Calculated defect formation energy and density of states near the Fermi level of point defects in crystals that contain silver

For 12 point defects in crystals that contain silver we compute the defect formation energy and density of states near the Fermi level with PBEsol, using VASP, and collect the results in the table below.

| crystal | crystal structure | defect | defect formation energy (eV) | DOS within 0.4 eV of the Fermi level (states/eV per atom) |
|---|---|---|---|---|
| Al5Ag2 | R-3m | Al vacancy (site 1 of 3), cell of 27 atoms | 0.85 | 0.33 |
| AgAu2 | P-3m1 | O interstitial, cell of 28 atoms | 1.43 | 0.31 |
| InAg3 | P-3m1 | In-on-Ag antisite (next to 12 Ag), cell of 36 atoms | −0.43 | 0.31 |
| Ag2F | CdI2 type | Ag interstitial, cell of 28 atoms | 2.79 | 0.15 |
| AgAu2Pt3 | Amm2 | Au vacancy (site 1 of 2), cell of 35 atoms | 0.80 | 0.58 |
| CuAg5Sn2 | Pmm2 | Ag vacancy (site 1 of 3), cell of 31 atoms | 0.43 | 0.28 |
| Rb2AgPdF6 | I4/mmm | Rb vacancy, cell of 29 atoms | 3.80 | 0.24 |
| Ag3O4 | P2_1/c | Ag vacancy (site 2 of 2), cell of 27 atoms | 2.25 | 0.33 |
| Fe3Ag | Cu3Au type | Ag vacancy, cell of 31 atoms | 3.01 | 1.05 |
| LiGaAg2 | Heusler | Li-on-Ga antisite, cell of 32 atoms | 0.17 | 0.27 |
| Mg2AgPt | P4/mmm | Pt vacancy, cell of 31 atoms | 1.75 | 0.33 |
| TiTaAl3Ag3 | Pmm2 | Al-on-Ti antisite, cell of 32 atoms | −0.19 | 0.64 |

The data reveal no systematic link between the defect formation energy and the density of states near the Fermi level. The Rb vacancy in Rb2AgPdF6 shows the highest defect formation energy in the table (3.80 eV), while the In-on-Ag antisite in InAg3 shows the lowest (−0.43 eV).

The defects are neutral, and their energies refer to atoms exchanged with the pure elements.